Effective hole mass and band gap in crystals of four elements

Calculations with PBE, performed in GPAW, provide the effective hole mass and band gap of 9 crystals of four elements, which are shown in the table. Structural relaxation was done separately, with r2SCAN, before the properties were calculated. Unlike the other columns, the mean atomic mass is not calculated but is fixed by the chemical formula.

| crystal | mean atomic mass (u) | hole mass (mₑ) | band gap (eV) |
|---|---|---|---|
| SrCaTi2O6 (Amm2) | 31.94 | 1.26 | 2.142 |
| SnPbBr2F2 (P4mm) | 87.29 | 1.39 | 2.078 |
| LaTaPb2O6 (C2/m) | 83.03 | 0.88 | 1.946 |
| Al2InAsP2 (Cm) | 50.94 | 0.26 | 1.544 |
| NbCu3Se2S2 (Cmm2) | 63.20 | 0.68 | 1.429 |
| AlCdS2Cl (P2/m) | 47.79 | 0.90 | 1.257 |
| Mg2ZnCd3Te6 (C222) | 101.40 | 0.26 | 1.254 |
| BeAl2P2S (P-6m2) | 26.16 | 0.40 | 0.492 |
| AlGaSbP (I-4m2) | 62.36 | 0.15 | 0.401 |

In general, the band gap is larger where the effective hole mass is larger, with some exceptions. The comparison of AlCdS2Cl with Al2InAsP2 runs against this pattern. Although AlCdS2Cl has a larger effective hole mass (0.90 mₑ versus 0.26 mₑ), its band gap of 1.257 eV is smaller than that of Al2InAsP2 (1.544 eV). The band gap ranges from 0.401 eV for AlGaSbP to 2.142 eV for SrCaTi2O6.

It is common for PBE to give band gaps smaller than those measured.